Computed outward shift of the neighbours and density of states near the Fermi level, point defects in crystals that contain nitrogen

The data set covers 7 point defects in crystals that contain nitrogen. Their outward shift of the neighbours and density of states near the Fermi level are computed values, from PBEsol calculations run in VASP.

| crystal | crystal structure | defect | mean outward shift of neighbours (Å) | DOS within 0.4 eV of the Fermi level (states/eV per atom) |
|---|---|---|---|---|
| HfN | rock salt | Hf vacancy, cell of 31 atoms | 0.051 | 0.28 |
| ZrHfN2 | P-3m1 | N vacancy (next to 6 Zr), cell of 35 atoms | 0.063 | 0.32 |
| Ga6AsN5 | P3m1 | N vacancy (site 2 of 5), cell of 35 atoms | -0.225 | 0.20 |
| Ti8CN3 | P-4m2 | Ti vacancy (site 3 of 4), cell of 23 atoms | 0.032 | 0.68 |
| Na4MnSN2 | P4/mmm | S-on-N antisite, cell of 32 atoms | 0.161 | 0.28 |
| ZrHfTiN3 | I4mm | Hf-on-Ti antisite, cell of 30 atoms | 0.017 | 0.35 |
| ZrHf4N5 | R-3m | N vacancy (site 2 of 3), cell of 39 atoms | 0.034 | 0.30 |

There is no discernible trend connecting outward shift of the neighbours with density of states near the Fermi level in this set.